### Table of density of states near the Fermi level, volume per atom and Fermi velocity for crystals that contain antimony

Listed here are 14 crystals that contain antimony with their density of states near the Fermi level, volume per atom and Fermi velocity. The values were calculated with revTPSS, using VASP 6.6.1.

| crystal | structure | DOS within 0.2 eV of the Fermi level (states/eV per atom) | volume per atom (Å³) | mean Fermi velocity (×10⁵ m/s) |
|---|---|---|---|---|
| ScSb | rock salt | 0.2 | 24.90 | 6.967 |
| CdAgSb | half-Heusler | 0.3 | 23.55 | 9.067 |
| AlSb | rock salt | 0.6 | 23.03 | 8.952 |
| AlSb | Cmcm | 0.3 | 22.78 | 8.658 |
| MgAgSb | half-Heusler | 0.2 | 22.75 | 7.117 |
| ZnAgSb | half-Heusler | 0.3 | 21.10 | 10.009 |
| MgPtSb | half-Heusler | 0.4 | 20.62 | 8.272 |
| MgPdSb | half-Heusler | 0.4 | 20.60 | 8.336 |
| TaGe2Sb | R3m | 0.6 | 20.16 | 3.872 |
| PdSb | NiAs type | 0.5 | 20.10 | 7.670 |
| VGe2Sb | R3m | 0.7 | 19.17 | 2.555 |
| MgNiSb | half-Heusler | 0.5 | 18.10 | 6.964 |
| NbCoSb | half-Heusler | 1.4 | 17.24 | 2.202 |
| B2SbN | P3m1 | 0.3 | 11.90 | 4.783 |

The volume per atom is largest for ScSb and smallest for B2SbN, the two values being 24.90 Å³ and 11.90 Å³. A higher Fermi velocity generally goes with a larger volume per atom in this table, with some exceptions. The tendency does not hold for ZnAgSb and ScSb. With a Fermi velocity of 10.009 ×10⁵ m/s, ZnAgSb exceeds ScSb (6.967 ×10⁵ m/s), while its volume per atom of 21.10 Å³ is smaller than the 24.90 Å³ of ScSb. With a Fermi velocity of 6.967 ×10⁵ m/s, ScSb nearly matches MgNiSb (6.964 ×10⁵ m/s). Its volume per atom of 24.90 Å³, however, is clearly different from the 18.10 Å³ of MgNiSb.